We calculated the formation energy, band gap on the k-point mesh, volume per atom and maximum atomic spin moment of 18 crystals of space group Pbam with PBE+U. The calculations were run in VASP, and the results are collected in the table below. A gap below 0.1 eV counts as zero.

```
crystal	formation energy (eV/atom)	gap on the k-point mesh (eV)	volume per atom (Å³)	max. spin moment of an atom (μB)
CsVOF3	-3.00	2.7	18.69	1.08
Lu2Ni2O5	-2.59	2.7	11.14	1.74
V2NiPtO6	-1.84	0.0	10.99	1.78
V2Ga4O9	-2.12	1.6	13.14	1.91
CsCrOF3	-2.65	1.1	17.92	2.15
KCrOF3	-2.65	1.1	15.87	2.17
Ba2Cr2O5	-2.59	1.0	14.68	2.89
Cr2Ga2In2O9	-2.05	0.0	12.70	2.93
Cr4Bi2O9	-1.97	0.3	13.82	3.05
Mn2Ga2In2O9	-1.89	0.5	12.13	3.12
CsMnOF3	-2.46	0.0	17.60	3.80
Mn2Al2Bi2O9	-2.37	1.4	13.57	3.83
Mn4Sb2O9	-1.84	0.0	13.93	4.25
In2Fe4O9	-1.54	1.3	15.50	4.28
Al2Fe2Sb2O9	-2.29	2.0	13.18	4.30
Sr3Eu2Sn2P6	-0.87	0.1	27.05	6.72
Gd2SnS5	-1.72	0.1	21.55	6.87
Gd5Al2Sb6	-0.77	0.0	28.34	7.06
```

Of the crystals listed, Gd5Al2Sb6 has the largest maximum atomic spin moment, at 7.06 μB, and CsVOF3 has the smallest maximum atomic spin moment, at 1.08 μB. As a rule, crystals with a larger maximum atomic spin moment also have a higher formation energy, though the tendency is not strict. Compare CsMnOF3 with V2NiPtO6: the maximum atomic spin moment of CsMnOF3 is larger (3.80 μB against 1.78 μB), while its formation energy is lower (-2.46 eV/atom against -1.84 eV/atom). This runs against the tendency.